For 6 crystals of space group R3, the table gives the band gaps. These are calculated values, obtained with rev-vdW-DF2 in CP2K. The crystal structures used here had been relaxed beforehand with PBE. We include the mean atomic mass for reference. It comes from the chemical formula, not from the calculations.

```
crystal	band gap (eV)	mean atomic mass (u)
Ag2WSnS6	0.000	71.1
HfAg2WS6	0.246	77.0
TiAg2WS6	0.329	64.0
ZrSi5C6	1.090	25.3
HfSi5C6	1.363	32.6
TiSi5C6	1.686	21.7
```

Of all the crystals in the table, TiSi5C6 has the largest band gap, 1.686 eV, and Ag2WSnS6 the smallest, 0.000 eV. If we compare two crystals, the one with the larger band gap will in most cases have the lower mean atomic mass.

One exception: HfAg2WS6 has a larger band gap than Ag2WSnS6 (0.246 eV against 0.000 eV), while its mean atomic mass is higher (77.0 u against 71.1 u). Of the crystals in the table, 3 contain sulfur. Their mean band gap is 0.192 eV, while that of the others is 1.380 eV.